## Worked example: work function and density of states near the Fermi level of films with (10-10) faces

We start with a table of 6 films with (10-10) faces. Its columns show the work function and density of states near the Fermi level, each calculated with VASP at the PBEsol level. Before these calculations, the crystal structures were relaxed with a different method, LDA.

\begin{tabular}{lrrrr}
\hline
crystal & crystal structure & film & work function (eV) & DOS within 0.2 eV of the Fermi level (states/eV per atom) \\
\hline
NiPd(10-10) & R-3m & 6.1 Å & 5.06 & 1.611 \\
Ru(10-10) & hcp & 11.6 Å & 4.91 & 1.115 \\
GeSn(10-10) & NiAs type & 10.1 Å & 4.06 & 0.435 \\
ScRuGe(10-10) & P-62m & 11.9 Å & 3.99 & 0.581 \\
TiS(10-10) & NiAs type & 5.5 Å & 3.96 & 0.636 \\
ZrN(10-10) & NiAs type & 8.2 Å & 3.42 & 0.384 \\
\hline
\end{tabular}

Of the crystals in the table, NiPd(10-10) has the highest density of states near the Fermi level, at 1.611 states/eV per atom, and ZrN(10-10) has the lowest, at 0.384 states/eV per atom. There is a tendency here: the higher the density of states near the Fermi level, the larger the work function. It does not hold for every pair. Compare TiS(10-10) with GeSn(10-10). Although TiS(10-10) has the higher density of states near the Fermi level of the two (0.636 states/eV per atom and 0.435 states/eV per atom), its work function of 3.96 eV is smaller than the 4.06 eV of GeSn(10-10).